Below you'll find 16 crystals that contain vanadium with their elastic constant C33 and Debye temperature. These are calculated values. The method was PBEsol, run in VASP 6.6.1.

```
crystal	C33 (GPa)	elastic Debye temperature (K)
TaNbV2O10 (P4)	138.4	449
Ta2VMoC2 (P3m1)	479.0	480
ZrTiVN3 (I4mm)	515.2	760
TaVN (P4/nmm)	493.6	548
TaV2CN2 (P3m1)	855.9	745
BiVO4 (P4/nbm)	226.9	372
Li3VO4 (I-42m)	95.7	553
V2C (P-3m1)	469.4	603
NbVC2 (P4/mmm)	697.8	853
VSiGe (I4mm)	343.9	623
V2Ga (I4/mmm)	264.8	505
ZrVN2 (R-3m)	468.5	744
V2O3 (R-3m)	40.1	382
V2WCN2 (P3m1)	907.8	818
V2Sn (I4/mmm)	259.3	428
Ti2VCN2 (I4/mmm)	578.8	944
```

The Debye temperature of Ti2VCN2 is the highest here, 944 K. The Debye temperature of BiVO4 is the lowest, 372 K. Crystals with a higher Debye temperature mostly have a higher elastic constant C33 as well. It is a tendency, not a strict rule. Against this, Li3VO4 has a higher Debye temperature than Ta2VMoC2 (553 K against 480 K). Its elastic constant C33, 95.7 GPa, is lower than that of Ta2VMoC2, 479.0 GPa.